A table of crystals that contain magnesium with their density, elastic constant C33 and shear modulus

For this exercise, the density, elastic constant C33 and shear modulus of 11 crystals that contain magnesium were calculated with SevenNet-0, using SevenNet, and collected in the table below.

| crystal | density (g/cm³) | C33 (GPa) | shear modulus (GPa) |
|---|---|---|---|
| Mg2HfSnO6 (R3) | 6.3 | 240 | 79.20 |
| MgNiO2 (P3m1) | 5.0 | 250 | 72.36 |
| MgB2 (P6/mmm) | 2.6 | 202 | 72.09 |
| MgCu2SeS2 (P3m1) | 4.0 | 89 | 12.50 |
| MgZn4CdO6 (R3) | 5.2 | 178 | 36.26 |
| MgAuSn (P6_3mc) | 8.2 | 61 | 8.08 |
| Mg3HgSeS3 (P3m1) | 3.7 | 81 | 15.96 |
| Mg2Ti3GaO8 (R-3m) | 4.2 | 288 | 53.00 |
| MgCd2CoO4 (P3m1) | 5.3 | 146 | 22.24 |
| Mg3As2 (P-3m1) | 3.4 | 80 | 16.44 |
| Mg2SiSnO6 (R3) | 4.7 | 238 | 78.86 |

On the whole, the elastic constant C33 was higher where the shear modulus was higher. One exception was Mg2SiSnO6. Its shear modulus of 78.86 GPa was higher than the 53.00 GPa of Mg2Ti3GaO8, but its elastic constant C33 of 238 GPa was lower than the 288 GPa of Mg2Ti3GaO8. Taking only the 6 crystals that contain oxygen, we obtained a mean shear modulus of 56.99 GPa, compared with 25.01 GPa for all others. At one end of the range stood Mg2HfSnO6, with a shear modulus of 79.20 GPa, the highest shear modulus in the table. At the other end stood MgAuSn, with 8.08 GPa.